## Effective electron mass and band gap in a set of crystals that contain nitrogen

Each row is one of 7 crystals that contain nitrogen. The effective electron mass and band gap come from calculations with PBE+D3(BJ). The program was VASP. The structures were relaxed beforehand with PBEsol. PBE+D3(BJ) usually gives band gaps that are smaller than those measured. A calculation cannot show that a crystal can be made. Some of those listed exist only on paper.

| crystal | structure | electron mass (mₑ) | band gap (eV) |
|---|---|---|---|
| Si3N4 | I-43d | 0.61 | 4.1 |
| Al6GaBN8 | F-43m | 0.44 | 3.2 |
| Mg2SiSnN4 | I-4 | 0.26 | 2.2 |
| Ge3N4 | P31c | 0.26 | 2.3 |
| Ge2SnN4 | Pm | 0.19 | 1.2 |
| AlGaInN3 | Cm | 0.16 | 1.3 |
| AlIn4N5 | C2/m | 0.11 | 0.6 |

On the whole, a crystal with a larger effective electron mass also has a larger band gap. This is a tendency, not a law. Ge2SnN4 is an exception. Its effective electron mass is larger than that of AlGaInN3 (0.19 mₑ against 0.16 mₑ). Yet its band gap is smaller: 1.2 eV against 1.3 eV. The band gap ranges from 0.6 eV for AlIn4N5 to 4.1 eV for Si3N4.